## Calculated refractive index, minimum optical phonon frequency and mean nearest-neighbour distance of crystals that contain barium

Please find below the refractive index, minimum optical phonon frequency and mean nearest-neighbour distance of 18 crystals that contain barium, which I calculated with PBEsol in VASP.

```
crystal                   long-wavelength refractive index  min. optical phonon at Γ (cm⁻¹)  mean nearest-neighbour distance (Å)
BaSrO2 (P-6m2)                                       2.091                            98.43                                 2.61
BaO (NiAs type)                                      2.159                            81.78                                 2.71
BaSrTi2O6 (Fm-3m)                                    2.565                          -133.19                                 2.13
Ba2TaSbO6 (R-3)                                      2.496                           -29.97                                 2.17
BaSrScSbO6 (R3)                                      2.102                           -27.18                                 2.14
BaIF (P4/nmm)                                        1.976                            65.95                                 2.98
Ba2LaSbO6 (R-3)                                      2.091                            34.40                                 2.19
Ba2AlSbO6 (Fm-3m)                                    2.130                           136.95                                 2.14
BaNaCeAsO6 (F-43m)                                   2.254                            37.09                                 2.10
BaClF (P4/nmm)                                       1.753                            80.78                                 2.80
BaSrHf2O6 (R3m)                                      2.140                          -129.52                                 2.23
KBaF3 (cubic perovskite)                             1.552                          -170.61                                 2.51
Ba2CuIO2 (R-3m)                                      2.052                            43.85                                 2.35
K2BaMgP2O8 (P-3m1)                                   1.711                            53.58                                 1.83
BaTiO3 (P3m1)                                        2.513                           107.07                                 2.11
BaSrCl4 (P4/mmm)                                     1.739                            70.55                                 3.04
Ba2SO (R-3m)                                         2.217                            64.27                                 2.89
BaI2 (Pnma)                                          2.148                            24.79                                 3.47
```

As far as this table shows, the minimum optical phonon frequency gives no clear indication of the mean nearest-neighbour distance. The minimum optical phonon frequency is highest for Ba2AlSbO6 and lowest for KBaF3, at 136.95 cm⁻¹ and -170.61 cm⁻¹. The negative numbers among the phonon frequencies are the usual way of reporting imaginary frequencies. Where one appears, the structure cannot be considered stable in this form. It is worth keeping in mind that not all of these crystals are necessarily possible to make. Calculations like these cannot tell, and some exist only on paper.